**Table of density of states near the Fermi level and basal-plane phonon-limited resistivity at 300 K for crystals that contain silver**

We calculated the density of states near the Fermi level and basal-plane phonon-limited resistivity at 300 K of 9 crystals that contain silver with r2SCAN. The calculations were run in the unnamed code, and the results are collected in the table below.

| crystal | structure | DOS within 0.2 eV of the Fermi level (states/eV per atom) | basal-plane phonon-limited resistivity at 300 K (μΩ cm) |
|---|---|---|---|
| AgPt5 | P4/mmm | 1.335 | 13.9 |
| AgPt3 | I4/mmm | 1.241 | 20.2 |
| Y3Zn2Ag | P4/mmm | 0.771 | 42.9 |
| Al3Ni2Ag | P4/mmm | 0.306 | 6.7 |
| TaAlCuAg | P4mm | 0.285 | 9.4 |
| AgAu3 | I4/mmm | 0.262 | 3.4 |
| Ag3Au | I4/mmm | 0.261 | 2.6 |
| MgAg3 | P6_3/mmc | 0.253 | 3.8 |
| In3NiAg | P3m1 | 0.233 | 9.0 |

Among these crystals the density of states near the Fermi level is highest for AgPt5 and lowest for In3NiAg, with values of 1.335 states/eV per atom and 0.233 states/eV per atom. The basal-plane phonon-limited resistivity at 300 K and the density of states near the Fermi level tend to go together here. Where the basal-plane phonon-limited resistivity at 300 K is higher, the density of states near the Fermi level is mostly higher as well. One exception is In3NiAg. Its basal-plane phonon-limited resistivity at 300 K is higher than that of AgAu3 (9.0 μΩ cm against 3.4 μΩ cm), yet its density of states near the Fermi level is lower (0.233 states/eV per atom against 0.262 states/eV per atom).